## Crystals of space group I-4: band gaps

For 13 crystals of space group I-4 I computed the band gaps with PBEsol in Quantum ESPRESSO, and the results are collected in the table below. The mean atomic mass given in the table is derived from the formula alone.

| crystal | mean atomic mass (u) | band gap (eV) |
|---|---|---|
| HfSi4GeP8 | 44 | 0.0 |
| SiGe5Sn2 | 79 | 0.0 |
| Cu2SnPbTe4 | 120 | 0.0 |
| Ag2SnPbTe4 | 132 | 0.0 |
| Au2SnPbTe4 | 154 | 0.0 |
| Ga4InAs4P | 72 | 0.5 |
| Si9C | 26 | 0.7 |
| Cd2SiSnP4 | 62 | 1.1 |
| Zn2GaAgS4 | 55 | 1.2 |
| Al4GaP5 | 33 | 1.5 |
| SiGeSn2O8 | 39 | 1.6 |
| ZrSiGeSnO8 | 37 | 2.7 |
| Mg4SiSnO8 | 27 | 2.8 |

Averaged over the 3 entries that contain oxygen, the band gap is 2.4 eV, while the remaining crystals average 0.5 eV. Crystals with a larger band gap tend to have a lower mean atomic mass, though the trend is not strict. The trend breaks for SiGeSn2O8 relative to Si9C, where a larger band gap (1.6 eV rather than 0.7 eV) comes with a mean atomic mass that is higher, namely 39 u rather than 26 u. Likewise, the band gap of Ga4InAs4P is larger than that of HfSi4GeP8 (0.5 eV compared with 0.0 eV), although its mean atomic mass (72 u) is higher than the 44 u found for HfSi4GeP8.

Keep in mind that this kind of calculation says nothing about whether every one of these crystals can be made. Some are known only on paper.